## Gallium vacancies, computed maximum gap near the Fermi level and maximum atomic spin moment

This table holds maximum gap near the Fermi level and maximum atomic spin moment for 8 gallium vacancies, all calculated in CP2K at the PBE level. Geometry came from a prior PBEsol relaxation.

```json
[
  {"crystal": "GaInN2", "crystal structure": "P3m1", "defect": "Ga vacancy (site 2 of 2), cell of 31 atoms", "max. gap near the Fermi level (eV)": 0.2, "max. spin moment of an atom (μB)": 0.805},
  {"crystal": "Al2Ga2InN5", "crystal structure": "Cm", "defect": "Ga vacancy (site 2 of 2), cell of 29 atoms", "max. gap near the Fermi level (eV)": 1.1, "max. spin moment of an atom (μB)": 0.755},
  {"crystal": "AlGa2N3", "crystal structure": "Imm2", "defect": "Ga vacancy, cell of 29 atoms", "max. gap near the Fermi level (eV)": 1.7, "max. spin moment of an atom (μB)": 0.708},
  {"crystal": "GaAlN2", "crystal structure": "P-4m2", "defect": "Ga vacancy, cell of 31 atoms", "max. gap near the Fermi level (eV)": 2.0, "max. spin moment of an atom (μB)": 0.705},
  {"crystal": "Sc2AlGaN4", "crystal structure": "I-4", "defect": "Ga vacancy, cell of 31 atoms", "max. gap near the Fermi level (eV)": 2.1, "max. spin moment of an atom (μB)": 0.272},
  {"crystal": "AlGa3O6", "crystal structure": "R3", "defect": "Ga vacancy (site 2 of 3), cell of 39 atoms", "max. gap near the Fermi level (eV)": 3.0, "max. spin moment of an atom (μB)": 0.495},
  {"crystal": "Sc2GaInO6", "crystal structure": "R3", "defect": "Ga vacancy, cell of 39 atoms", "max. gap near the Fermi level (eV)": 3.1, "max. spin moment of an atom (μB)": 0.536},
  {"crystal": "LaGaO3", "crystal structure": "R-3c", "defect": "Ga vacancy, cell of 29 atoms", "max. gap near the Fermi level (eV)": 3.7, "max. spin moment of an atom (μB)": 0.416}
]
```

Maximum atomic spin moment is largest for the Ga vacancy in GaInN2, at 0.805 μB, and smallest for the Ga vacancy in Sc2AlGaN4, at 0.272 μB. The table shows maximum gap near the Fermi level falling as maximum atomic spin moment rises. Crystals with a larger maximum atomic spin moment mostly have a smaller maximum gap near the Fermi level. The tendency does not hold for the Ga vacancy in Sc2GaInO6 and the Ga vacancy in Sc2AlGaN4. Despite a larger maximum atomic spin moment (0.536 μB against 0.272 μB), the Ga vacancy in Sc2GaInO6 has a larger maximum gap near the Fermi level, 3.1 eV against 2.1 eV. Mean maximum atomic spin moment: 0.699 μB for the 3 crystals that contain indium, 0.519 μB for the rest.